What follows is a table of volume per atom and density for 9 crystals of space group P1, computed with VASP 6.6.1 at the PBE level. The column with the mean atomic mass is taken from the formula of each crystal rather than from the calculations.

| crystal | volume per atom (Å³) | mean atomic mass (u) | density (g/cm³) |
|---|---|---|---|
| Be2H3 | 7.7 | 4 | 0.9 |
| BaBe5H10 | 9.3 | 12 | 2.2 |
| LiZrN | 19.0 | 37 | 3.3 |
| CuH3 | 8.3 | 17 | 3.3 |
| ZrBr3 | 38.4 | 83 | 3.6 |
| GaAl3As4 | 23.7 | 56 | 3.9 |
| Ta2SN4 | 17.9 | 64 | 6.0 |
| Zn3SnO3 | 14.3 | 52 | 6.0 |
| OsH2 | 10.8 | 64 | 9.9 |

The density is highest for OsH2, with 9.9 g/cm³, and lowest for Be2H3, with 0.9 g/cm³. The mean atomic masses and densities in the table broadly rise together, so that a crystal with a higher mean atomic mass usually also has a higher density. An example that runs the other way is ZrBr3, whose mean atomic mass of 83 u is higher than the 52 u of Zn3SnO3, while its density, 3.6 g/cm³, is lower than the 6.0 g/cm³ found for Zn3SnO3. Although the atoms of ZrBr3 are heavier on average than those of Zn3SnO3, ZrBr3 has the lower density. Density is the mean atomic mass divided by the volume per atom, and the volume per atom of ZrBr3, 38.4 Å³, is larger than the 14.3 Å³ of Zn3SnO3, which is enough to explain the result. PBE usually gives volumes slightly larger than measured ones, and so densities that are slightly too low.